Below are change in volume per atom and distance to the site's neighbours of 9 point defects in crystals that contain phosphorus. The values come from PET-OMAD-S calculations run in UPET.

| crystal | crystal structure | defect | change in volume (%) | mean distance to neighbours (Å) |
|---|---|---|---|---|
| Ga4In2AsP5 | Pm | 20% Ge | 2.123 | 2.49 |
| BaFe2AsP | I4mm | K-doped, cell of 25 atoms | -0.120 | 3.61 |
| Hf2Nb2PC2N | I4/mmm | O-doped, cell of 32 atoms | 0.476 | 2.42 |
| AlIn4Sb2P3 | R3m | Sn-doped, cell of 30 atoms | 0.183 | 2.65 |
| Zn2Sn2AsP3 | C2 | 16.7% S, −1% biaxial strain in the (010) plane | 0.673 | 2.50 |
| LaRu2P2 | I4/mmm | Sr-doped, cell of 25 atoms | 0.751 | 3.28 |
| AlIn6As2P5 | R3m | 16.7% Si | -3.849 | 2.41 |
| Sc2PCl3 | P4/mmm | 16.7% S | 0.465 | 2.51 |
| AlGa4P2N3 | R3m | 16.7% Si | 6.974 | 2.42 |

Change in volume per atom is largest for AlGa4P2N3 with 16.7% Si, at 6.974 %, and smallest for AlIn6As2P5 with 16.7% Si, at -3.849 %. No clear link between distance to the site's neighbours and change in volume per atom appears in these data. AlIn6As2P5 with 16.7% Si (2.41 Å) and AlGa4P2N3 with 16.7% Si (2.42 Å) are close in distance to the site's neighbours, yet their change in volume per atom is -3.849 % and 6.974 %.